This table covers 12 crystals of space group Imm2. For each crystal it gives formation energy, mean nearest-neighbour distance and minimum direct gap. The values come from LDA calculations run in SIESTA.

```
crystal      formation energy (eV/atom)  mean nearest-neighbour distance (Å)  minimum direct gap (eV)
Cd4HgS5                         −0.6951                                 2.49                    0.752
Al3AsP2                         −0.5732                                 2.37                    1.462
Al2In3Sb3P2                     −0.1510                                 2.59                    0.295
W3MoSe2S6                       −1.0654                                 2.41                    1.264
ZnCd2Hg2S5                      −0.5905                                 2.45                    0.538
MgCdHg3Te5                      −0.2788                                 2.78                    0.174
Zn5TeSe2S2                      −0.5717                                 2.38                    0.956
WMoTe3S                         −0.3084                                 2.61                    0.478
W2TeS3                          −0.8001                                 2.45                    0.823
Ga2BP3                          −0.3069                                 2.10                    1.066
MgCdHg3S5                       −0.6557                                 2.49                    0.475
AlGaInP3                        −0.3864                                 2.39                    1.489
```

Of all crystals in the table, MgCdHg3Te5 has the largest mean nearest-neighbour distance, with 2.78 Å. Ga2BP3 has the smallest, with 2.10 Å. As a rule, the minimum direct gap is smaller in crystals whose mean nearest-neighbour distance is larger. The tendency does not hold for every pair. For AlGaInP3, the mean nearest-neighbour distance is larger than for Ga2BP3 (2.39 Å and 2.10 Å), but the minimum direct gap is larger (1.489 eV and 1.066 eV). For Zn5TeSe2S2 the mean nearest-neighbour distance is 2.38 Å, and for AlGaInP3 it is 2.39 Å. These are close. The minimum direct gap is 0.956 eV and 1.489 eV, which is a clear difference.